Calculated bulk modulus, minimum optical phonon frequency, mean nearest-neighbour distance and maximum zone-centre phonon frequency without LO shift of crystals that contain bismuth

Using SIESTA 5.4.2 at the vdW-DF-C09 level, we obtain the bulk modulus, minimum optical phonon frequency, mean nearest-neighbour distance and maximum zone-centre phonon frequency without LO shift of 6 crystals that contain bismuth, listed in the table.

```
crystal,bulk modulus (GPa),min. optical phonon at Γ (cm⁻¹),mean nearest-neighbour distance (Å),"max. phonon at Γ, no LO shift (cm⁻¹)"
NiAuBi2 (P-3m1),94,78.40,2.7399,166.45
ScAlBi2O6 (R3),151,102.29,2.0484,589.55
TaPb2BiO6 (Pmna),122,-153.64,2.1632,743.94
NiRuBi2 (P-3m1),114,109.83,2.7282,192.23
BiSb (R3m),40,84.48,3.0299,121.16
ZnNiBi2 (P-3m1),80,84.04,2.6579,221.27
```

The mean nearest-neighbour distance is largest for BiSb, at 3.0299 Å, and smallest for ScAlBi2O6, at 2.0484 Å. Sorting by mean nearest-neighbour distance, we find that the maximum zone-centre phonon frequency without LO shift mostly falls as the mean nearest-neighbour distance rises. A comparison of TaPb2BiO6 and ScAlBi2O6 runs against this tendency. TaPb2BiO6 has the larger mean nearest-neighbour distance of the two (2.1632 Å against 2.0484 Å), while its maximum zone-centre phonon frequency without LO shift (743.94 cm⁻¹) is higher than that of ScAlBi2O6 (589.55 cm⁻¹).

A negative value in the frequency column marks an imaginary mode. Where such a mode appears, the structure does not remain stable in this form.